# Elastic constant C13 and elastic constant C44 for a set of crystals that contain arsenic

For 17 crystals that contain arsenic, the table gives the elastic constant C13 and elastic constant C44. These are calculated values, obtained with r2SCAN in GPAW.

```
crystal     structure  C13 (GPa)  C44 (GPa)
Mg4AsCl5        P-62m      15.70         18
Ga3InSb3As       P3m1      24.28         25
AlInSbAs         P3m1      26.64         24
BaCd2As2        P-3m1      28.99         26
Ga3SbAs2         P3m1      30.44         37
GaAs         wurtzite      30.52         38
AlGa2SbAs2       P3m1      31.83         36
Ga5InAs6         P3m1      34.51         38
AlAs         wurtzite      35.39         36
Ga3As2P          P3m1      37.06         44
Ga3SbAs2        I-4m2      46.37         52
AlIn2As3        I-4m2      48.69         44
GaInAs2         P-4m2      49.06         47
MgGeAs2         I-42d      49.35         42
Be2SiGeAs4        I-4      50.67         74
Al2CuAsSe2      I-4m2      57.30         44
NbAs2          I4/mmm      73.83         78
```

The elastic constant C44 spans a range from 18 GPa for Mg4AsCl5 up to 78 GPa for NbAs2, which mark the lowest and highest values in the set. As a rough rule in this set, the higher the elastic constant C44, the higher the elastic constant C13, with some pairs breaking the pattern. GaAs runs against this trend. Its elastic constant C44 is higher than that of AlAs (38 GPa against 36 GPa), yet its elastic constant C13 is lower (30.52 GPa against 35.39 GPa).

Whether a crystal in this list can be made is a separate question that such calculations do not answer, and some exist only on paper.